Transverse speed of sound, volume per atom and Young's modulus across crystals of space group P1 that contain oxygen

This table holds calculated values of the transverse speed of sound, volume per atom and Young's modulus for 9 crystals of space group P1 that contain oxygen. The calculations were done in MACE at the MACE-MPA-0 level.

```
crystal,transverse speed of sound (km/s),volume per atom (Å³),Young's modulus (GPa)
Rb8SiGeO8,1.3,21.5,19.42
Si2SnS3O3,2.5,19.2,47.13
K4ZnCd3O6,2.1,18.4,51.26
Na2Li2B2O5,3.4,10.7,68.38
Zn4AsPH2O10,2.6,11.9,70.52
MgZn3Cd2O6,2.4,13.8,83.38
SiGe3N4O2,3.9,13.7,152.63
ZrTiV2O8,3.7,11.1,165.69
Zn3CdSi2Ge2O12,4.2,9.4,278.31
```

Crystals with a larger volume per atom mostly have a lower transverse speed of sound, although this is a tendency rather than a strict rule. An exception appears with SiGe3N4O2 and Na2Li2B2O5. The transverse speed of sound of SiGe3N4O2 is higher (3.9 km/s, against 3.4 km/s for Na2Li2B2O5), even though SiGe3N4O2 has the larger volume per atom (13.7 Å³, against 10.7 Å³). The volume per atom of MgZn3Cd2O6 (13.8 Å³) is close to that of SiGe3N4O2 (13.7 Å³). Their transverse speed of sound, however, is quite different, 2.4 km/s for MgZn3Cd2O6 and 3.9 km/s for SiGe3N4O2.